For 16 point defects in crystals that contain oxygen, we calculated change in volume per atom and substitution energy with r2SCAN, using VASP. The results are given in the following table.

```
crystal    crystal structure                      defect  change in volume (%)  substitution energy (eV)
K2NbBiO6               Fm-3m   W-doped, cell of 40 atoms                   0.8                    -6.513
PaSO            half-Heusler   N-doped, cell of 24 atoms                  -1.7                    -3.284
NbAsO5                P4/nmm  Si-doped, cell of 28 atoms                  -1.4                    -2.970
ScAlCO                  R-3m   N-doped, cell of 32 atoms                  -0.8                    -1.921
Cr2CoO4               spinel  Mn-doped, cell of 28 atoms                   1.0                    -1.514
RuO2                  rutile   F-doped, cell of 24 atoms                   1.0                    -0.730
Sr2NiWO6                I4/m  Zn-doped, cell of 40 atoms                   0.6                    -0.709
ZrSO                  P4/nmm  Se-doped, cell of 24 atoms                   1.1                     0.623
Mg4SiSnO8              F-43m  Al-doped, cell of 28 atoms                   0.4                     1.435
Al4Bi2O9                Pbam  Pb-doped, cell of 30 atoms                  -0.1                     1.577
SiO2                  P3_221   F-doped, cell of 27 atoms                   5.6                     2.739
CaNi3O4                Pm-3n   S-doped, cell of 32 atoms                   3.8                     3.046
Zr4O                   Pm-3m   C-doped, cell of 35 atoms                   0.7                     3.994
Zr2HfTiO8              I-42m  Cl-doped, cell of 24 atoms                   8.7                     4.151
SiGeO4                  Cmmm  Bi-doped, cell of 24 atoms                   8.2                     5.819
ZrTiO4                  P2/c  Bi-doped, cell of 24 atoms                   4.9                     8.664
```

The substitution energy and the change in volume per atom tend to rise together: a higher substitution energy usually comes with a larger change in volume per atom. Not every pair follows the rule. For Pb-doped Al4Bi2O9 the substitution energy is 1.577 eV and for Mn-doped Cr2CoO4 it is -1.514 eV, yet the change in volume per atom of Pb-doped Al4Bi2O9 (-0.1 %) is smaller than that of Mn-doped Cr2CoO4 (1.0 %).

The change in volume per atom ranges from -1.7 % for N-doped PaSO to 8.7 % for Cl-doped Zr2HfTiO8. The 3 crystals that contain silicon have a mean change in volume per atom of 4.7 %, the others one of 1.4 %. The defects are neutral, and their energies refer to atoms exchanged with the pure elements.